Computed elastic constant C12, volume per atom and elastic constant C11 for crystals that contain germanium

Calculated values, PET-MAD-S 1.6 in UPET: elastic constant C12, volume per atom and elastic constant C11 for 10 crystals that contain germanium, one row per crystal.

```
crystal    structure  C12 (GPa)  volume per atom (Å³)  C11 (GPa)
SiGe5          P-3m1         42                 22.41     126.22
Ge2SnPb3        P3m1         31                 34.06      66.98
Sr6GeSN2      P4/mmm         29                 26.45      97.15
WMoSi2Ge2       P4mm        104                 14.15     346.24
SiGe5N8        F-43m        174                  9.58     418.34
Li2GeN2       I4/mmm         14                 14.64      67.89
SiGe3Sn2        P3m1         37                 26.38     100.03
GeSnS2          R-3m         28                 22.28      96.55
GeSnO4        I4_1/a        183                 10.38     397.32
ZrHfGeN          R3m        113                 15.57     257.43
```

- The volume per atom runs from 9.58 Å³ for SiGe5N8 up to 34.06 Å³ for Ge2SnPb3.
- As a rough rule, a larger volume per atom comes with a lower elastic constant C11 in these crystals.
- One exception is SiGe5: its volume per atom is larger than that of Li2GeN2 (22.41 Å³ against 14.64 Å³), yet its elastic constant C11 is higher (126.22 GPa against 67.89 GPa).
- The same kind of break shows up for SiGe3Sn2 and GeSnS2. With 26.38 Å³, SiGe3Sn2 has a larger volume per atom than GeSnS2 with 22.28 Å³, but SiGe3Sn2 ends up with the higher elastic constant C11, 100.03 GPa versus 96.55 GPa.